### Net spin moments per atom across crystals that contain manganese

Below are net spin moments per atom of 12 crystals that contain manganese. None of the values is measured. They were computed in Quantum ESPRESSO 7.5 with PBEsol. Mean atomic mass is derived from the formula. It is not an output of the calculations.

| crystal | mean atomic mass (u) | net moment per atom (μB) |
|---|---|---|
| Mn2HgTe3 (I-4m2) | 116 | 1.64 |
| Mn2Fe3 (C2/m) | 55 | 1.63 |
| Mn2FeCoNi12 (I4/mmm) | 58 | 1.18 |
| MnHO2 (I4/m) | 22 | 1.00 |
| MnAl2Ni3 (P4/mmm) | 47 | 0.69 |
| Ba2Sc2MnO6 (I4/mmm) | 47 | 0.35 |
| Mn2Ni (P4/nmm) | 56 | 0.30 |
| Mn3CuN (P-4m2) | 48 | 0.00 |
| MnCd2O4 (I4/mmm) | 49 | 0.00 |
| MgMn2O4 (Fddd) | 28 | 0.00 |
| MnFeNi2 (Cmmm) | 57 | 0.00 |
| MnIr (C2/m) | 124 | 0.00 |

Mn2FeCoNi12 and MnFeNi2 match closely in mean atomic mass (58 u, 57 u). They part clearly in net spin moment per atom (1.18 μB, 0.00 μB). The mean atomic mass and the net spin moment per atom show no clear relation in this table.